# Overview of ionisation energy, minimum direct gap and electron affinity in films that contain indium

The values below are ionisation energy, minimum direct gap and electron affinity of 13 films that contain indium, computed with LDA as implemented in CP2K 2026.2. Before these calculations, all structures had been relaxed with PBEsol.

```
crystal             crystal structure    film  ionisation energy (eV)  minimum direct gap (eV)  electron affinity (eV)
ScInO3(100)                      C2/m  17.2 Å                    6.52                     2.10                     4.5
InAgS2(11-20)                    P3m1   4.1 Å                    6.02                     2.09                     4.2
GaInP2(100)                    Pmn2_1   8.0 Å                    5.61                     1.74                     4.0
ZrInAgTe3(010)                 P2_1/m   4.1 Å                    5.55                     1.00                     4.6
AlInCu2O4(10-10)                P-3m1   5.3 Å                    5.41                     1.21                     4.8
InAlSb2(11-20)                   P3m1   4.5 Å                    5.36                     1.44                     3.9
AlGa2In2As5(11-20)                R3m   4.1 Å                    5.33                     1.76                     3.8
InCuSe2(110)                    I-42d  10.2 Å                    5.14                     0.50                     4.6
InSb(11-20)                  wurtzite   6.9 Å                    5.07                     1.02                     4.4
InAs(10-10)                  wurtzite  11.1 Å                    4.95                     0.53                     4.4
InTlTe2(101)                   I4/mcm  10.8 Å                    4.84                     0.84                     4.4
InCu3O2(0001)                    R-3m  13.0 Å                    4.66                     0.31                     4.3
Sc2GaInN4(110)                 P4/mmm   9.0 Å                    4.37                     0.33                     4.2
```

In this table, minimum direct gap and electron affinity show no clear relation. Of all entries, AlInCu2O4(10-10) has the largest electron affinity, 4.8 eV, and AlGa2In2As5(11-20) the smallest, 3.8 eV.